Calculations with LDA+U, performed in VASP, provide the degree of spin polarisation near the Fermi level, density of states near the Fermi level and maximum atomic spin moment of the 8 crystals of three elements gathered in the following table. The crystal structures entering these calculations had been relaxed with PBEsol in a prior step. Note that the mean atomic mass is determined by the composition, not by the calculations.

```
crystal      structure  mean atomic mass (u)  degree of spin polarisation (%)  DOS within 0.2 eV of the Fermi level (states/eV per atom)  max. spin moment of an atom (μB)
GdYGe2            Amm2                 97.85                                3                                                      0.531                             6.950
DyNiSb    half-Heusler                114.32                               98                                                      2.442                             4.896
DyMn2Si2        I4/mmm                 65.71                               55                                                      1.422                             4.453
VAsF              Cmmm                 48.29                                9                                                      0.360                             2.334
VNF               Cmmm                 27.98                              100                                                      0.134                             1.520
TiTaO4            Cmmm                 48.80                               55                                                      0.463                             0.430
Sr2RhO4         I4/mmm                 48.88                                7                                                      0.627                             0.219
GaCuO2            P3m1                 41.32                               38                                                      0.289                             0.108
```

Among these crystals, DyNiSb has the highest density of states near the Fermi level, at 2.442 states/eV per atom, while VNF has the lowest, at 0.134 states/eV per atom. On the whole, the density of states near the Fermi level is higher where the mean atomic mass is higher, although the trend is not strict. An example of an exception is provided by GdYGe2 and DyMn2Si2. The mean atomic mass is higher for GdYGe2 (97.85 u) than for DyMn2Si2 (65.71 u), but the density of states near the Fermi level is lower for GdYGe2, at 0.531 states/eV per atom against 1.422 states/eV per atom.